Computed volume per atom and density across crystals of space group R-3

In the following table, 7 crystals of space group R-3 are compared by their volume per atom and density, each value calculated with PBE in the unnamed code.

```
crystal    volume per atom (Å³)  density (g/cm³)
Ta3Ni4                     14.0           13.145
Ba2TaBiO6                  16.1            7.834
Ba2LaSbO6                  16.5            6.348
CdSnF6                     17.0            4.226
Al2S3                      18.0            2.765
Ga2S3                      19.4            4.033
In2S3                      23.9            4.529
```

Where the volume per atom is larger, the density is mostly lower. Compared with Al2S3, In2S3 has the larger volume per atom (23.9 Å³ against 18.0 Å³). Even so, its density is higher: 4.529 g/cm³ against 2.765 g/cm³. Although In2S3 has the larger volume per atom, it is the denser of the two. The reason is that its atoms are heavier on average, with a mean atomic mass of 65.2 u against 30.0 u for Al2S3, and density is mean atomic mass divided by volume per atom. Among these crystals, the highest density belongs to Ta3Ni4 (13.145 g/cm³) and the lowest density to Al2S3 (2.765 g/cm³). Taken on their own, the 3 crystals that contain sulfur give a mean density of 3.776 g/cm³, against 7.888 g/cm³ for the rest.